### Computed values for crystals of space group I4/mmm: density and volume per atom

Calculated density and volume per atom are given for 16 crystals of space group I4/mmm. The calculations were done with PBE in VASP. The mean atomic mass was not calculated here. It is given by the chemical formula alone.

```
crystal   density (g/cm³)  volume per atom (Å³)  mean atomic mass (u)
Al2BN3                3.9                   7.6                    18
Na                    1.0                  37.0                    23
BP2                   2.8                  14.2                    24
Zr3AlN4               6.5                  11.5                    45
NbP3                  5.2                  14.8                    46
Na2P2Te               3.6                  21.8                    47
Ti6Ge                 4.6                  18.7                    51
Ga2P                  5.2                  18.0                    57
TaSi3                 7.5                  14.7                    66
Zn2Ga                 6.6                  16.8                    67
Cd4O3                 7.6                  15.5                    71
Co2HgSe2              6.9                  22.9                    95
Rh                   12.2                  14.0                   103
Sn2As2Te              6.4                  26.6                   103
Ba3Al                 4.2                  43.1                   110
GaTl2                 9.7                  27.4                   159
```

At the top of the range in density stands Rh, with 12.2 g/cm³. At the bottom stands Na, with 1.0 g/cm³. When the crystals are compared, a higher mean atomic mass is usually matched by a higher density. One exception is Ba3Al compared with TaSi3: Ba3Al has the higher mean atomic mass of the two (110 u against 66 u), yet its density is lower (4.2 g/cm³ against 7.5 g/cm³). Why is Ba3Al less dense than TaSi3 despite heavier atoms? The volume per atom is 43.1 Å³ for Ba3Al and 14.7 Å³ for TaSi3. Density equals the mean atomic mass divided by this volume, so the larger volume of Ba3Al explains the result. The volumes from PBE are usually slightly too large compared with measured values. This makes the densities slightly too low.